**Calculated band gaps of crystals of space group P3m1 that contain arsenic**

Listed below are the band gaps of 11 crystals of space group P3m1 that contain arsenic, as calculated with HSE06 in VASP. The geometries used here had been obtained beforehand by relaxation with PBE+D3(BJ). Unlike the other quantities, the mean atomic mass was not calculated but derived from the formula. The synthesizability of these crystals is not addressed by calculations of this kind, and some are known only on paper.

```
crystal   mean atomic mass (u)  band gap (eV)
MgZnAsCl                  50.0          0.538
ZnHgAsI                  116.9          0.566
BaGeAs2                   90.0          0.000
ZnCdAsI                   94.9          0.990
CdHgAsCl                 105.8          0.000
TiAsCl                    52.7          1.214
Zn2AsBr                   71.4          0.000
Be2AsI                    55.0          1.992
CaZnAsI                   76.8          0.527
Mg2AsBr                   50.9          0.280
MgCdAsCl                  61.8          0.356
```

A clear correlation between band gap and mean atomic mass is not found in the present data. Averaged over the 4 crystals that contain iodine, the band gap is 1.019 eV. For the other crystals, the average is 0.341 eV.